### Table of mean nearest-neighbour distance and density of states near the Fermi level for crystals that contain selenium

Using the unnamed code and rVV10, we obtained the mean nearest-neighbour distance and density of states near the Fermi level of 19 crystals that contain selenium, listed in the table that follows.

```
crystal,structure,mean nearest-neighbour distance (Å),DOS within 0.2 eV of the Fermi level (states/eV per atom)
TiIrSe4,P2/m,2.56,0.535
Hg2SeS,R-3m,2.85,0.530
Ti2MoSe6,C2/m,2.56,0.642
HgSnTeSe,Pm,2.95,0.434
TaMoTeSe3,P3m1,2.64,0.493
TaSe2,P6_3/mmc,2.63,0.866
Zr2MoSe6,C2/m,2.66,0.477
MoSe3,Cmcm,2.42,0.577
Hg3SnTe2Se2,Pm,2.93,0.445
Ti2WSe6,C2/m,2.57,0.578
Mn2SbPSe6,R3,2.46,0.368
SiSeBr2,C2/m,2.38,0.280
W3Te2Se4,P3m1,2.63,0.367
ZnCoSe2,P-4m2,2.50,0.587
GaInTe2Se,R3m,2.88,0.437
AlBSeC,P3m1,2.09,0.284
GeSe,NiAs type,2.89,0.109
ZrTiSe4,P2/m,2.63,0.211
Ga2Ge2Se5,P-3m1,2.69,0.183
```

Comparing the mean nearest-neighbour distance with the density of states near the Fermi level, no clear trend emerges across these crystals. With a nearly equal mean nearest-neighbour distance (2.64 Å versus 2.63 Å), TaMoTeSe3 and TaSe2 still have a markedly different density of states near the Fermi level, 0.493 states/eV per atom versus 0.866 states/eV per atom.